## Surface energy, maximum atomic spin moment and density of states near the Fermi level: results for films with (100) faces

For 9 films with (100) faces, we calculated surface energy, maximum atomic spin moment and density of states near the Fermi level with PBEsol in Quantum ESPRESSO. The results are in the table.

<table>
<tr><th>crystal</th><th>crystal structure</th><th>film</th><th>surface energy (J/m²)</th><th>max. spin moment of an atom (μB)</th><th>DOS within 0.2 eV of the Fermi level (states/eV per atom)</th></tr>
<tr><td>Ni3Pd2(100)</td><td>C2/m</td><td>7.3 Å</td><td>2.268</td><td>0.882</td><td>1.7</td></tr>
<tr><td>Ni4Pd(100)</td><td>C2/m</td><td>10.8 Å</td><td>2.308</td><td>0.820</td><td>1.7</td></tr>
<tr><td>CoNi2(100)</td><td>C2/m</td><td>12.0 Å</td><td>2.513</td><td>1.877</td><td>1.3</td></tr>
<tr><td>CoNiCu(100)</td><td>C2/m</td><td>12.2 Å</td><td>2.607</td><td>1.825</td><td>1.1</td></tr>
<tr><td>FeBiI(100)</td><td>Pmn2_1</td><td>3.7 Å</td><td>0.484</td><td>2.223</td><td>1.0</td></tr>
<tr><td>Fe2Co5(100)</td><td>C2/m</td><td>12.2 Å</td><td>2.724</td><td>2.790</td><td>0.9</td></tr>
<tr><td>MnCu2Sn(100)</td><td>Ama2</td><td>6.4 Å</td><td>1.166</td><td>3.619</td><td>0.8</td></tr>
<tr><td>CoRuSiGe(100)</td><td>P2_1</td><td>4.6 Å</td><td>1.879</td><td>0.440</td><td>0.8</td></tr>
<tr><td>TiVO4(100)</td><td>Cmmm</td><td>12.9 Å</td><td>0.420</td><td>0.689</td><td>0.3</td></tr>
</table>

Sorted by maximum atomic spin moment, the crystals show no clear pattern in surface energy. The maximum atomic spin moment is largest for MnCu2Sn(100), with 3.619 μB, and smallest for CoRuSiGe(100), with 0.440 μB.